### Volume per atom and density for a set of crystals of space group P6_3/mmc

The volume per atom and density listed here for 18 crystals of space group P6_3/mmc are calculated values (PBE, VASP 6.6.1). The mean atomic mass is taken from the formula, not computed.

| crystal | volume per atom (Å³) | mean atomic mass (u) | density (g/cm³) |
|---|---|---|---|
| MgH | 12.63 | 12.7 | 1.7 |
| CaC | 14.93 | 26.0 | 2.9 |
| Be2Se | 13.96 | 32.3 | 3.8 |
| ScGeH | 14.47 | 39.5 | 4.5 |
| Si3As | 17.56 | 39.8 | 3.8 |
| CuF | 12.72 | 41.3 | 5.4 |
| NbSi | 21.00 | 60.5 | 4.8 |
| Ru3B2 | 10.95 | 65.0 | 9.9 |
| CaCrSe3 | 22.96 | 65.8 | 4.8 |
| InAs2 | 25.84 | 88.2 | 5.7 |
| YZr3 | 25.10 | 90.6 | 6.0 |
| In3Cl | 28.70 | 95.0 | 5.5 |
| HfC | 14.86 | 95.3 | 10.6 |
| Pr2B | 23.40 | 97.5 | 6.9 |
| BaSr2 | 57.36 | 104.2 | 3.0 |
| BiTe3 | 33.74 | 147.9 | 7.3 |
| Bi3H | 26.49 | 157.0 | 9.8 |
| GeBi3 | 29.14 | 174.9 | 10.0 |

- The volume per atom ranges from 10.95 Å³ for Ru3B2 to 57.36 Å³ for BaSr2.
- Crystals with a higher mean atomic mass tend to have a larger volume per atom.
- The tendency fails for Ru3B2 compared with CaC. Its mean atomic mass is higher (65.0 u against 26.0 u), but its volume per atom is smaller (10.95 Å³ against 14.93 Å³).